## Maximum zone-centre phonon frequency without LO shift, minimum optical phonon frequency, mean nearest-neighbour distance and formation energy for a set of crystals that contain zinc

We calculate the maximum zone-centre phonon frequency without LO shift, minimum optical phonon frequency, mean nearest-neighbour distance and formation energy of 18 crystals that contain zinc. We use PET-OMAD-S and run the calculations in UPET 0.3.1. The table below shows the results.

<table>
<tr><th>crystal</th><th>structure</th><th>max. phonon at Γ, no LO shift (cm⁻¹)</th><th>min. optical phonon at Γ (cm⁻¹)</th><th>mean nearest-neighbour distance (Å)</th><th>formation energy (eV/atom)</th></tr>
<tr><td>ZnSnTe2</td><td>I4/mcm</td><td>127.86</td><td>-100</td><td>3.06</td><td>0.06</td></tr>
<tr><td>ZnPdPb8</td><td>C222</td><td>132.96</td><td>25</td><td>2.88</td><td>-0.03</td></tr>
<tr><td>Ti6ZnSn</td><td>P-6m2</td><td>273.25</td><td>119</td><td>2.84</td><td>-0.21</td></tr>
<tr><td>Hf2Zn3Rh3</td><td>P4mm</td><td>220.50</td><td>90</td><td>2.70</td><td>-0.55</td></tr>
<tr><td>Zn5Ga3</td><td>R-3m</td><td>217.45</td><td>17</td><td>2.67</td><td>0.04</td></tr>
<tr><td>Ta3ZnMo3Ge</td><td>R3</td><td>252.26</td><td>103</td><td>2.57</td><td>-0.14</td></tr>
<tr><td>Zn3Pt3SiSn</td><td>Amm2</td><td>301.61</td><td>29</td><td>2.56</td><td>-0.31</td></tr>
<tr><td>ZnCd3Se4</td><td>Pm</td><td>205.35</td><td>32</td><td>2.54</td><td>-0.58</td></tr>
<tr><td>Mg2Zn2Te3S</td><td>Cm</td><td>340.07</td><td>39</td><td>2.53</td><td>-0.70</td></tr>
<tr><td>Zn3PbTeSe2S</td><td>Pm</td><td>314.20</td><td>34</td><td>2.48</td><td>-0.48</td></tr>
<tr><td>Ca3Zn2CdSe3S3</td><td>P31m</td><td>312.98</td><td>43</td><td>2.48</td><td>-1.23</td></tr>
<tr><td>Zn2HgSe3</td><td>Imm2</td><td>221.39</td><td>34</td><td>2.47</td><td>-0.51</td></tr>
<tr><td>ZnCd6S7</td><td>Cm</td><td>305.85</td><td>41</td><td>2.47</td><td>-0.65</td></tr>
<tr><td>Zn3HgTe2S2</td><td>P3m1</td><td>303.42</td><td>20</td><td>2.46</td><td>-0.40</td></tr>
<tr><td>ZnSnAsN</td><td>R3m</td><td>450.41</td><td>64</td><td>2.16</td><td>0.15</td></tr>
<tr><td>ZnSiN2</td><td>R-3m</td><td>733.05</td><td>94</td><td>1.98</td><td>-0.52</td></tr>
<tr><td>MgZnP2C2</td><td>Pmm2</td><td>1190.73</td><td>-83</td><td>1.90</td><td>0.23</td></tr>
<tr><td>Zn4Si3GeN8</td><td>P-4</td><td>909.55</td><td>140</td><td>1.83</td><td>-0.78</td></tr>
</table>

As a rule, a higher maximum zone-centre phonon frequency without LO shift comes with a smaller mean nearest-neighbour distance. The rule is a tendency, not a law. An exception is Ti6ZnSn against ZnCd3Se4: Ti6ZnSn has the higher maximum zone-centre phonon frequency without LO shift of the two (273.25 cm⁻¹ against 205.35 cm⁻¹), yet its mean nearest-neighbour distance of 2.84 Å is larger than that of ZnCd3Se4 (2.54 Å). At the top of the mean nearest-neighbour distance scale stands ZnSnTe2, with 3.06 Å. At the bottom stands Zn4Si3GeN8, with 1.83 Å.

The table lists some phonon frequencies as negative numbers. These are imaginary frequencies written with a minus sign. They show that the structure is not stable as given.